The table below covers 12 crystals that contain silicon and gives the mean nearest-neighbour distance, minimum optical phonon frequency, static permittivity and maximum zone-centre phonon frequency without LO shift of each. r2SCAN+D4 calculations in the unnamed plane-wave code supply every value.

| crystal | structure | mean nearest-neighbour distance (Å) | min. optical phonon at Γ (cm⁻¹) | static relative permittivity | max. phonon at Γ, no LO shift (cm⁻¹) |
|---|---|---|---|---|---|
| SiC2N4 | Pn-3m | 1.2671 | -78.15 | 4.45 | 2465.5 |
| SiO2 | C222_1 | 1.6063 | 54.68 | 3.91 | 1261.9 |
| AlAgSiS4 | I-4 | 2.2068 | 65.53 | 7.33 | 528.5 |
| Ga2SiS | I-42d | 2.3830 | 84.92 | 13.71 | 416.9 |
| SiBPN4 | R3 | 1.4918 | 194.06 | 6.39 | 1402.8 |
| Si3N4 | P31c | 1.7237 | 202.44 | 7.68 | 1044.2 |
| Ca2SiO4 | I4/mmm | 1.9359 | 204.50 | 14.49 | 752.5 |
| MgSiO3 | Cmcm | 1.8401 | 212.38 | 13.66 | 834.7 |
| SiO2 | P4_2/mnm | 1.7573 | 230.27 | 10.36 | 963.9 |
| SrSiO3 | cubic perovskite | 1.9761 | 257.68 | 19.62 | 642.5 |
| SiC | wurtzite | 1.8788 | 270.55 | 9.98 | 851.9 |
| SiO2 | Pa-3 | 1.8123 | 346.97 | 14.10 | 838.1 |

Crystals with a higher maximum zone-centre phonon frequency without LO shift mostly have a smaller mean nearest-neighbour distance. SiC breaks the pattern relative to MgSiO3. Its maximum zone-centre phonon frequency without LO shift is higher (851.9 cm⁻¹ against 834.7 cm⁻¹), while its mean nearest-neighbour distance is larger (1.8788 Å against 1.8401 Å). For the 3 crystals that contain nitrogen, the maximum zone-centre phonon frequency without LO shift averages 1637.5 cm⁻¹, compared with 787.9 cm⁻¹ for the rest. The table's highest maximum zone-centre phonon frequency without LO shift belongs to SiC2N4 (2465.5 cm⁻¹), its lowest to Ga2SiS (416.9 cm⁻¹). Read each negative frequency in the table as an imaginary one. It indicates that the structure is not stable in this form.